For 13 crystals that contain titanium, the table gives the densities of states near the Fermi level that vdW-DF-cx calculations in SIESTA yield. The crystal structures come from an earlier relaxation with PBEsol. The mean atomic mass in the table follows from the formula rather than from the calculations.

```
crystal	structure	mean atomic mass (u)	DOS within 0.2 eV of the Fermi level (states/eV per atom)
HfTiC2	R-3m	62.6	0.147
TiSiGeC	P3m1	40.1	0.131
TiMo2N	P6_3/mmc	63.4	0.674
TiAl2	fluorite	33.9	0.642
Hf2TiCN2	P3m1	74.1	0.296
TiV2MoN4	P3m1	37.7	0.502
TiTaSiGe	Pmmm	82.4	0.516
TiTa2N3	I4/mmm	75.3	0.419
Hf2TiN3	P-3m1	74.5	0.329
ZrTiN2	P-6m2	41.8	0.271
TiPdGe	P-62m	75.6	0.465
Ti2Si3Ge	C2	42.1	0.361
HfTiSi2	Pmn2_1	70.6	0.264
```

In this table, the density of states near the Fermi level and the mean atomic mass show no clear relation. Of all entries, TiMo2N has the highest density of states near the Fermi level, at 0.674 states/eV per atom, and TiSiGeC the lowest density of states near the Fermi level, at 0.131 states/eV per atom.